### Results for crystals that contain oxygen: band gaps

We calculated the band gaps of 20 crystals that contain oxygen with BLYP, using Quantum ESPRESSO. The results are collected in the table. The calculations used structures that had first been relaxed with r2SCAN. The mean atomic mass is given by the formula of each crystal and was not computed.

| crystal | structure | band gap (eV) | mean atomic mass (u) |
|---|---|---|---|
| B2O3 | Cmc2_1 | 8.8 | 13.92 |
| SiO2 | P6_222 | 5.8 | 20.03 |
| SiO2 | C222_1 | 5.8 | 20.03 |
| LiGaO2 | Pna2_1 | 3.5 | 27.17 |
| MgZnO2 | P3m1 | 2.0 | 30.42 |
| CrMoO6 | Amm2 | 1.6 | 30.49 |
| Mg2Cu3O5 | Imm2 | 0.0 | 31.92 |
| TiO | P-62m | 0.0 | 31.93 |
| NaNbO3 | R-3 | 4.1 | 32.78 |
| Zn2GeSn2O8 | C2/m | 1.3 | 43.75 |
| HfSiO4 | I4_1/amd | 5.6 | 45.10 |
| K2WO4 | C2/m | 4.7 | 46.58 |
| CoRh2O4 | spinel | 0.4 | 46.96 |
| WMoO6 | Imma | 0.3 | 46.97 |
| Cd2GeSn2O8 | C2/m | 0.9 | 50.99 |
| TaNbO4 | Pmmm | 0.0 | 56.31 |
| CdO | rock salt | 0.0 | 64.20 |
| ZrFePbBiO6 | Imm2 | 0.8 | 65.92 |
| FeRuBi2O6 | Cm | 0.0 | 67.09 |
| HfO | P-62m | 0.0 | 97.24 |

If we separate the 3 crystals that contain silicon from the rest, their mean band gap is 5.7 eV, against 1.7 eV for the rest. As a rule, the mean atomic mass is lower where the band gap is larger, though the rule is not strict. One exception is Cd2GeSn2O8. Its band gap is larger than that of Mg2Cu3O5 (0.9 eV against 0.0 eV), and still its mean atomic mass, at 50.99 u, is higher than that of Mg2Cu3O5, at 31.92 u. A band gap from BLYP is usually an underestimate of the measured one.